## Results for crystals that contain nickel: mean nearest-neighbour distances

Calculations with SevenNet-l3i5, run in SevenNet 0.13.0, provide the mean nearest-neighbour distances of the 8 crystals that contain nickel below. The formula of each crystal fixes its mean atomic mass, so this column is not a calculated result.

\begin{tabular}{lrrr}
\hline
crystal & structure & mean atomic mass (u) & mean nearest-neighbour distance (Å) \\
\hline
KNiF3 & cubic perovskite & 30.96 & 2.2059 \\
Ni2Si3 & P-3m1 & 40.33 & 2.3373 \\
AlNi2 & I4/mmm & 48.12 & 2.4521 \\
Co5Ni4 & I4/mmm & 58.83 & 2.4620 \\
CoNi2Cu2 & R3m & 60.68 & 2.4972 \\
CeNi4Si & Cmmm & 67.16 & 2.4546 \\
Ni2Pd & Immm & 74.60 & 2.5369 \\
FeNi3Pt4 & P-4m2 & 126.53 & 2.5877 \\
\hline
\end{tabular}

A larger mean nearest-neighbour distance generally goes along with a higher mean atomic mass in this table, although the trend is not strict. Against the trend, the mean atomic mass of Co5Ni4 is lower than that of CeNi4Si, 58.83 u against 67.16 u, although its mean nearest-neighbour distance is larger, 2.4620 Å against 2.4546 Å. No crystal here exceeds FeNi3Pt4 in mean nearest-neighbour distance (2.5877 Å), and none falls below KNiF3 (2.2059 Å).